### Crystals with the rock-salt structure: calculated minimum direct gaps

This table collects WC results for the minimum direct gaps of 9 crystals with the rock-salt structure. I performed the calculations with FLEUR. For the crystal structures, I relied on a prior relaxation performed with r2SCAN. I list the mean atomic mass for reference. It follows from the chemical formula rather than from the calculations.

\begin{tabular}{lrr}
\hline
crystal & mean atomic mass (u) & minimum direct gap (eV) \\
\hline
LiCl & 21.2 & 6.3 \\
BN & 12.4 & 5.8 \\
KCl & 37.3 & 5.1 \\
RbCl & 60.5 & 4.9 \\
LiBr & 43.4 & 4.8 \\
AgCl & 71.7 & 2.8 \\
SrTe & 107.6 & 2.4 \\
PbS & 119.6 & 0.3 \\
PbSe & 143.1 & 0.3 \\
\hline
\end{tabular}

The 4 crystals that contain chlorine have a mean minimum direct gap of 4.8 eV, against 2.7 eV for the rest. In general, the minimum direct gap is smaller where the mean atomic mass is higher, although the trend is not strict. An exception: LiCl has a higher mean atomic mass than BN (21.2 u against 12.4 u), yet its minimum direct gap of 6.3 eV is larger than the 5.8 eV of BN.